Calculations with SevenNet-l3i5 in SevenNet give the elastic constant C11 and volume per atom of 15 crystals that contain sulfur. The table collects the results.

```
crystal               C11 (GPa)  volume per atom (Å³)
HgSnPb4S6 (P-3m1)            52                25.842
CuInS2 (P6_3/mmc)            61                23.822
NaLiS (half-Heusler)         63                19.864
Cd2SeS (P3m1)                70                28.063
MgHgS2 (P-4m2)               72                25.046
K2Ge2CS (P3m1)               83                21.487
Zn6TeS5 (P3m1)               94                21.723
MgZn3Se2S2 (R3m)             95                22.650
Ni3Se2S (P3m1)               99                16.980
MnZnSO (P3m1)               126                17.029
LaTaS2O2 (R-3m)             161                17.895
CoPdSO (R3m)                162                13.244
VAlSi2S2 (P4mm)             177                14.628
ErS (rock salt)             202                20.414
LaFeSO2 (P4/mmm)            229                14.755
```

Crystals with a higher elastic constant C11 tend to have a smaller volume per atom. The rule is not strict. Not every pair follows this. MgZn3Se2S2 has an elastic constant C11 of 95 GPa, and NaLiS one of 63 GPa. The volume per atom of MgZn3Se2S2 is larger, however, at 22.650 Å³ compared with 19.864 Å³. Another exception appears when ErS is compared with Ni3Se2S. ErS has a higher elastic constant C11 (202 GPa against 99 GPa). Its volume per atom is still larger (20.414 Å³ against 16.980 Å³). The mean elastic constant C11 is 170 GPa among the 4 crystals that contain oxygen. It is 97 GPa among all other entries. The elastic constant C11 reaches its maximum for LaFeSO2 and its minimum for HgSnPb4S6. The two values are 229 GPa and 52 GPa.

Whether all of these crystals can be made is not shown by such calculations. Some of them are purely theoretical.